# Table of ionisation energy, electron affinity and band gap for films that contain oxygen

In the table, 8 films that contain oxygen are listed together with their ionisation energy, electron affinity and band gap, obtained from r2SCAN calculations performed in VASP 6.6.1. These calculations start from structures relaxed with a different method, LDA.

```
crystal	crystal structure	film	ionisation energy (eV)	electron affinity (eV)	band gap (eV)
Ta2O5(010)	Cmmm	19.4 Å	5.84	4.5	1.4
CdO(110)	zinc blende	3.5 Å	5.83	4.6	1.2
Ba2SnO4(001)	–	13 Å, Ba at the surface	3.88	0.7	3.2
SiO2(001)	P4_32_12	5.2 Å	7.92	3.9	4.0
LiNbO3(11-20)	R3c	10.1 Å	7.26	3.7	3.5
HfSiO4(010)	Cmmm	12.9 Å	7.54	5.4	2.2
ZrHfO4(001)	P2_1/c	10.7 Å	6.82	2.7	4.2
Gd2O3(0001)	P-3m1	17.3 Å	6.06	1.8	4.3
```

The band gaps range from 1.2 eV for CdO(110) to 4.3 eV for Gd2O3(0001). An inverse relation between electron affinity and band gap is observed: a larger electron affinity mostly goes with a smaller band gap. Compare SiO2(001) and Ba2SnO4(001): the electron affinity is larger for SiO2(001) (3.9 eV against 0.7 eV), whereas the band gap of SiO2(001) is larger (4.0 eV against 3.2 eV). This does not follow the tendency.